## Density and mean nearest-neighbour distance for a set of crystals of space group I4mm

PET-MAD-S 1.6 calculations in UPET give the density and mean nearest-neighbour distance of the 11 crystals of space group I4mm listed here. The formula alone fixes the mean atomic mass, so it is not a result of the calculations.

| crystal | mean atomic mass (u) | density (g/cm³) | mean nearest-neighbour distance (Å) |
|---|---|---|---|
| GeAs | 73.8 | 6.0 | 2.49 |
| YSc2Ga2N5 | 38.8 | 5.6 | 2.11 |
| ZrTiNbN3 | 45.7 | 6.9 | 2.14 |
| Cs2InAgClF5 | 61.9 | 4.9 | 2.38 |
| Zr2Nb3C2N3 | 52.7 | 7.5 | 2.22 |
| VMoO5 | 32.4 | 3.3 | 1.81 |
| Li5Sn7 | 72.1 | 5.3 | 2.80 |
| Sr2CaTi2O7 | 35.3 | 4.6 | 2.08 |
| Ti7C3N4 | 30.5 | 5.1 | 2.12 |
| Co2Ni2RuSi10 | 41.1 | 5.2 | 2.31 |
| Sc4Al2InN7 | 31.9 | 4.9 | 2.10 |

A higher mean atomic mass tends to go with a larger mean nearest-neighbour distance. Sr2CaTi2O7 and Ti7C3N4 run against this: Sr2CaTi2O7 has the higher mean atomic mass (35.3 u against 30.5 u), yet its mean nearest-neighbour distance is smaller (2.08 Å against 2.12 Å). The mean nearest-neighbour distance ranges from 1.81 Å for VMoO5 to 2.80 Å for Li5Sn7.